Calculations with PBE, performed in SIESTA, provide the ionisation energy, electron affinity and band gap of the 7 films that contain scandium shown below. Structural relaxation preceded the calculations and was carried out with r2SCAN.

```
crystal         crystal structure    film  ionisation energy (eV)  electron affinity (eV)  band gap (eV)
YSc2In2N5(010)               Imm2   4.6 Å                    3.71                    2.60          1.114
Sc2InN3(010)                 Immm   9.2 Å                    3.83                    2.63          1.204
ScAlO3(11-20)                 R-3  10.0 Å                    6.18                    2.68          3.504
Sc4InN5(110)               I4/mmm   9.1 Å                    3.62                    2.75          0.864
LaScAl2O6(100)               Imm2   8.0 Å                    6.07                    3.01          3.059
YSc4N5(100)                  C2/m  18.8 Å                    3.45                    3.16          0.289
ScIn2N3(100)               Cmc2_1   5.3 Å                    4.97                    4.13          0.840
```

At 3.504 eV, ScAlO3(11-20) has the largest band gap in the table, and YSc4N5(100), at 0.289 eV, has the smallest. Across the table, the ionisation energy is usually higher where the band gap is larger. The tendency does not hold for YSc2In2N5(010) and ScIn2N3(100): YSc2In2N5(010) has the larger band gap of the two, 1.114 eV against 0.840 eV, but its ionisation energy, 3.71 eV, is lower than that of ScIn2N3(100), 4.97 eV. Separating the 4 crystals that contain indium from the rest gives mean band gap values of 1.006 eV and 2.284 eV respectively.